Computed mean nearest-neighbour distance and longitudinal speed of sound for crystals of space group P3m1

The mean nearest-neighbour distance and longitudinal speed of sound of 16 crystals of space group P3m1 were calculated with PET-MAD-S 1.6 in UPET 0.3.1, and the results are collected in the following table.

```
crystal	mean nearest-neighbour distance (Å)	longitudinal speed of sound (km/s)
Al2GaN3	1.90	9.107
ScAlIn2N4	2.04	6.613
Ti2MoCN2	2.11	8.224
In3P2N	2.36	4.871
AlGaInP3	2.40	5.792
AlGa2SbP2	2.41	5.330
Ga4SbAs2P	2.45	4.750
Al3CuPt	2.48	5.635
Nb4As3C	2.51	6.314
Mg2TeS	2.56	4.603
LuCuHgAs2	2.61	3.404
TiAl2Rh	2.62	6.041
Ga3InSb4	2.68	3.864
CuAuSnSb	2.70	3.526
Cd2HgTe2S	2.70	3.136
K2Pb2SbP	3.04	2.946
```

- Mean nearest-neighbour distance and longitudinal speed of sound are negatively correlated in this set: crystals whose mean nearest-neighbour distance is larger mostly have a lower longitudinal speed of sound.
- The trend does not hold for Nb4As3C and In3P2N. Although the mean nearest-neighbour distance of Nb4As3C, 2.51 Å, is larger than that of In3P2N, 2.36 Å, the longitudinal speed of sound of Nb4As3C (6.314 km/s) is higher than that of In3P2N (4.871 km/s).
- Likewise, TiAl2Rh combines a larger mean nearest-neighbour distance than Ga4SbAs2P (2.62 Å versus 2.45 Å) with a higher longitudinal speed of sound (6.041 km/s versus 4.750 km/s).